# Crystals of three elements: effective electron mass and minimum direct gap

The table below lists the effective electron mass and minimum direct gap of 6 crystals of three elements, calculated with revPBE+D3(BJ) in Quantum ESPRESSO 7.5. The crystal structures had been relaxed with PBE beforehand. No calculation is involved in the mean atomic mass, which is fixed by the chemical formula.

```
crystal   structure  mean atomic mass (u)  electron mass (mₑ)  minimum direct gap (eV)
CsSrCl3          P1                  65.4                0.44                    5.462
CsSrBr3          P1                  92.0                0.38                    4.666
CsSrI3           P1                 120.2                0.35                    4.126
GaInP2        P-4m2                  61.6                0.07                    0.902
Al2AsP        P2_13                  40.0                0.10                    0.725
ZnCd3Se4         Cm                  89.8                0.07                    0.707
```

Crystals with a larger effective electron mass tend to have a larger minimum direct gap as well, although the relation is not strict. The trend does not hold for all pairs. The effective electron mass of Al2AsP is larger than that of GaInP2 (0.10 mₑ against 0.07 mₑ), but its minimum direct gap is smaller (0.725 eV against 0.902 eV). The sequence CsSrCl3 0.44 mₑ, CsSrBr3 0.38 mₑ, CsSrI3 0.35 mₑ follows one element down its group while the other elements stay the same. Over this sequence the effective electron mass goes down at each step.